Table of maximum gap near the Fermi level and change in volume per atom for point defects in crystals that contain magnesium

For each of 9 point defects in crystals that contain magnesium, the table shows the maximum gap near the Fermi level and change in volume per atom. These figures were computed with PBE+D3, using SIESTA.

\begin{tabular}{lrrrr}
\hline
crystal & crystal structure & defect & max. gap near the Fermi level (eV) & change in volume (\%) \\
\hline
Mg2Hg2SeS3 & P3m1 & 12.5\% Al & 0.9 & -0.6 \\
Mg2Zn3O5 & R3m & 6.67\% N & 1.0 & 0.0 \\
MgZn5O6 & P3m1 & 5.56\% N & 1.1 & 0.6 \\
MgZn4O5 & I-4m2 & 20\% Cl & 1.2 & 17.5 \\
MgZn3O4 & I-42m & Ga-doped, cell of 32 atoms & 1.3 & 1.2 \\
Mg6ZnSnO8 & C2/m & 16.7\% Al & 1.4 & 1.3 \\
MgZnO2 & Cm & 11.1\% La, −2\% biaxial strain in the (10-10) plane & 1.6 & 3.2 \\
MgCdI2Br2 & Pmm2 & 25\% Te & 1.8 & 2.2 \\
MgSiN2 & R-3m & In-doped, cell of 28 atoms & 3.1 & 5.2 \\
\hline
\end{tabular}

At one end of the maximum gap near the Fermi level column stands In-doped MgSiN2 with 3.1 eV. At the other end stands Mg2Hg2SeS3 with 12.5% Al with 0.9 eV. Where the maximum gap near the Fermi level is larger, the change in volume per atom is mostly larger too. Compare MgCdI2Br2 with 25% Te with MgZn4O5 with 20% Cl. With 1.8 eV against 1.2 eV, MgCdI2Br2 with 25% Te has the larger maximum gap near the Fermi level. Its change in volume per atom, however, is smaller, at 2.2 % against 17.5 %.